We report here the defect formation energy and maximum shift of a host atom of 6 nitrogen interstitials. Each value comes from a MACE-MPA-0 calculation run in MACE.

| crystal | crystal structure | defect | defect formation energy (eV) | max. shift of a host atom (Å) |
|---|---|---|---|---|
| Si3Ge3N8 | R3 | N interstitial, cell of 29 atoms | 3.2 | 0.935 |
| Y3Al2InN6 | P31m | N interstitial, cell of 37 atoms | 0.9 | 0.887 |
| NbV2N3 | P-6m2 | N interstitial, cell of 25 atoms | 2.4 | 0.636 |
| ScGaN2 | P3m1 | N interstitial, cell of 37 atoms | 1.9 | 0.625 |
| AlRu | CsCl type | N interstitial, cell of 33 atoms | 0.6 | 0.345 |
| Ir | fcc | N interstitial, cell of 28 atoms | 3.2 | 0.204 |

In this table, the maximum shift of a host atom and the defect formation energy show no clear relation to each other.

The defect energies are for neutral defects, with atoms exchanged with the pure elements.